## Table of lattice parameters a for crystals of the CsCl type that contain phosphorus

For 10 crystals of the CsCl type that contain phosphorus, lattice parameters a were calculated with PBE using VASP. The results are listed below. Unlike the other columns, mean atomic mass follows from the formula alone.

```
crystal  mean atomic mass (u)  a (Å)
BP                      20.89  2.731
AlP                     28.98  3.116
CuP                     47.26  3.023
ZnP                     48.18  3.154
GaP                     50.35  3.208
NbP                     61.94  3.108
SbP                     76.37  3.467
PTe                     79.29  3.483
WP                     107.41  3.018
IrP                    111.60  3.021
```

At the top of the lattice parameter a range is PTe with 3.483 Å. At the bottom is BP with 2.731 Å. No clear link between lattice parameter a and mean atomic mass appears in these data. For CuP and WP, lattice parameter a is nearly equal at 3.023 Å and 3.018 Å, while mean atomic mass differs clearly, 47.26 u against 107.41 u.